# A comparison of minimum optical phonon frequency, volume per atom and formation energy across crystals that contain antimony

Calculations with SevenNet-0, performed in SevenNet, provide the minimum optical phonon frequency, volume per atom and formation energy of the 15 crystals that contain antimony gathered in the following table.

```
crystal	structure	min. optical phonon at Γ (cm⁻¹)	volume per atom (Å³)	formation energy (eV/atom)
In2SbAs	P3m1	41.4	33.0	-0.16
AlGa3In2Sb6	P3m1	22.3	32.2	-0.13
ScGeSbSe4	I-4m2	-91.4	25.6	-0.65
Sb4S5O5	P-1	-422.9	23.0	-0.39
Al7Sb2P5	R3m	33.2	22.9	-0.46
Ag3Bi2SbS6	P-3m1	-93.1	22.3	-0.21
MnAlFeSb	P2_1	79.2	14.7	-0.05
GaFe2Sb	P2_1	75.1	14.5	-0.01
LiZr2SbO6	P4/mmm	-277.9	14.0	-2.30
Hf2Sb2O7	Fd-3m	-233.6	13.6	-2.38
Na2LiSbO4	P-6m2	27.1	13.5	-1.36
K3Nb2SbO9	P4/mmm	-192.8	13.3	-2.17
K2NbSbO6	P4/mmm	-174.7	13.3	-2.02
SbAsO4	Pnna	-68.8	13.1	-1.28
Ti2Sb2O7	Fd-3m	-228.1	12.3	-2.15
```

Of all entries, MnAlFeSb shows the highest minimum optical phonon frequency and Sb4S5O5 the lowest. In most cases, a crystal with a higher formation energy than another also has a higher minimum optical phonon frequency. An example of an exception is provided by Sb4S5O5 and K2NbSbO6. The formation energy is higher for Sb4S5O5 (−0.39 eV/atom) than for K2NbSbO6 (−2.02 eV/atom), but the minimum optical phonon frequency is lower for Sb4S5O5, at −422.9 cm⁻¹ against −174.7 cm⁻¹. A second exception concerns Ag3Bi2SbS6 and Na2LiSbO4. Although Ag3Bi2SbS6 has the higher formation energy (−0.21 eV/atom against −1.36 eV/atom), its minimum optical phonon frequency is lower than that of Na2LiSbO4 (−93.1 cm⁻¹ against 27.1 cm⁻¹). If we separate the 8 crystals that contain oxygen from the rest, their mean minimum optical phonon frequency is −196.5 cm⁻¹, against 9.5 cm⁻¹ for the others. Some of the phonon frequencies listed in the table are negative. By the usual convention these are imaginary frequencies, and their presence shows that the structure, as given, is not stable.